## Crystals of space group Immm: computed net spin moment per atom and density of states near the Fermi level

Below are the net spin moment per atom and density of states near the Fermi level of 10 crystals of space group Immm. These were computed, not measured. We used PBE as run in VASP. The mean atomic mass in the table followed directly from each formula.

| crystal | net moment per atom (μB) | mean atomic mass (u) | DOS within 0.2 eV of the Fermi level (states/eV per atom) |
|---|---|---|---|
| Mn2Ru3 | 0.65 | 82.62 | 1.144 |
| Co4Pd | 1.43 | 68.43 | 1.114 |
| Hf2TiS6 | 0.03 | 66.36 | 0.447 |
| Ni2Cu3 | 0.08 | 61.60 | 0.906 |
| Co3Cu2 | 0.97 | 60.78 | 1.058 |
| Sr2MnO3 | 0.58 | 46.36 | 0.155 |
| Cr2MoN3 | 0.75 | 40.33 | 0.397 |
| Ti2CrN3 | 0.33 | 31.63 | 0.374 |
| Na2CuO2 | 0.19 | 28.30 | 0.151 |
| Na2CrO2 | 0.66 | 25.99 | 0.569 |

A higher density of states near the Fermi level generally went with a higher mean atomic mass. This was a tendency, not a strict rule. Compare Na2CrO2 with Sr2MnO3. The density of states near the Fermi level of Na2CrO2 was 0.569 states/eV per atom, that of Sr2MnO3 was 0.155 states/eV per atom. The mean atomic mass came to 25.99 u and 46.36 u. So the mean atomic mass of Na2CrO2 was lower, against the tendency. Likewise, Co3Cu2 did not follow the pattern when set against Hf2TiS6. Its density of states near the Fermi level was higher: 1.058 states/eV per atom compared with 0.447 states/eV per atom. Its mean atomic mass was nevertheless lower: 60.78 u compared with 66.36 u.